**Electron affinity, minimum direct gap and ionisation energy across films with (110) faces**

Here are 10 films with (110) faces with their electron affinity, minimum direct gap and ionisation energy. The values come from rSCAN calculations run in GPAW 26.7.0. Before these calculations, the structures had been relaxed with PBE, which is another method.

| crystal | crystal structure | film | electron affinity (eV) | minimum direct gap (eV) | ionisation energy (eV) |
|---|---|---|---|---|---|
| Ga3Sb2As(110) | – | 13 Å, As at the surface | 4.250 | 0.650 | 4.879 |
| LiZnN(110) | – | 10 Å, Li at the surface | 3.158 | 0.786 | 3.944 |
| GaSb(110) | – | 13 Å, Sb at the surface | 4.149 | 0.815 | 4.784 |
| Li2Zn3InN3(110) | – | 10 Å, In at the surface | 3.305 | 1.078 | 4.383 |
| GaCuSe2(110) | I-42d | 10.1 Å | 4.259 | 1.151 | 5.411 |
| AlSb(110) | zinc blende | 17.6 Å | 4.185 | 1.551 | 5.119 |
| BP(110) | zinc blende | 6.4 Å | 5.162 | 1.798 | 6.043 |
| GaAs(110) | zinc blende | 4.1 Å | 3.781 | 2.041 | 5.570 |
| ZnTe(110) | zinc blende | 10.9 Å | 3.466 | 2.051 | 5.518 |
| SiC(110) | zinc blende | 9.3 Å, H-capped | 2.925 | 2.422 | 5.347 |

SiC(110) has the largest minimum direct gap in the table (2.422 eV), and Ga3Sb2As(110) has the smallest minimum direct gap (0.650 eV). As a rule, a larger minimum direct gap goes along with a higher ionisation energy in this table, though it doesn't hold for every pair. It doesn't hold for SiC(110) and BP(110). With 2.422 eV against 1.798 eV, SiC(110) has the larger minimum direct gap of the two, yet its ionisation energy (5.347 eV) is lower than that of BP(110) (6.043 eV). Split the table by whether the crystals contain antimony: the 3 that do average 1.005 eV in minimum direct gap, the others 1.618 eV.